## A look at shear modulus and lattice parameter b in crystals of space group F222

Here 9 crystals of space group F222 are set side by side by their shear modulus and lattice parameter b. Every value was computed with SevenNet-0 using SevenNet 0.13.0.

\begin{tabular}{lrr}
\hline
crystal & shear modulus (GPa) & b (Å) \\
\hline
LuVGe4 & 25.43 & 8.69 \\
ScVGe4 & 33.59 & 8.58 \\
ZrVGe4 & 40.59 & 8.64 \\
TiMoSi2Ge2 & 45.07 & 8.50 \\
HfCoNiSi2 & 45.47 & 9.60 \\
TiVGe4 & 47.89 & 8.47 \\
TiNbGe4 & 51.20 & 8.62 \\
TiWSi2Ge2 & 56.27 & 8.35 \\
TiNbSi4 & 60.99 & 8.33 \\
\hline
\end{tabular}

In most cases, the crystals with the higher shear modulus turn out to be the ones with the smaller lattice parameter b. The trend does not always hold. HfCoNiSi2 has a higher shear modulus than ScVGe4 (45.47 GPa against 33.59 GPa), yet its lattice parameter b is larger: 9.60 Å compared with 8.58 Å. Taken as a group, the 5 crystals that contain titanium reach an average shear modulus of 52.28 GPa, whereas the rest average 36.27 GPa. At one end of the range stands TiNbSi4, whose shear modulus of 60.99 GPa is the highest here. At the other end is LuVGe4, with 25.43 GPa.